Using GPAW 26.7.0 with r2SCAN, we computed the net spin moments per atom of 9 crystals that contain phosphorus, and the table reports the results. Relaxation of the crystal structures had been carried out earlier, with PBE. Unlike the other columns, the mean atomic mass is fixed by the formula and was not calculated.

```
crystal      structure  mean atomic mass (u)  net moment per atom (μB)
LiMoP2O8        P2_1/c                  24.4                       0.1
ScCo3P2         P6/mmm                  47.3                       0.0
MnMoP2           P-3m1                  53.2                       0.5
CeYZn2Cu2P4         Pm                  61.1                       0.1
CeZnCuP2          P3m1                  66.2                       0.2
Mn2PI            P-6m2                  66.9                       2.1
MnCo2WP2        Pmn2_1                  69.8                       0.8
CsCrP2Se7           C2                  72.7                       0.3
MnHgPI            P3m1                 103.4                       0.8
```

The values of the net spin moment per atom span a range between ScCo3P2, at 0.0 μB, and Mn2PI, at 2.1 μB. The net spin moment per atom and the mean atomic mass broadly rise together: a larger net spin moment per atom usually goes with a higher mean atomic mass.

An example that departs from the trend is MnMoP2. Its net spin moment per atom of 0.5 μB lies above the 0.2 μB of CeZnCuP2, yet its mean atomic mass is lower: 53.2 u against 66.2 u. Averaged over the 4 crystals that contain manganese, the net spin moment per atom is 1.1 μB. For the remaining crystals, the average is 0.1 μB.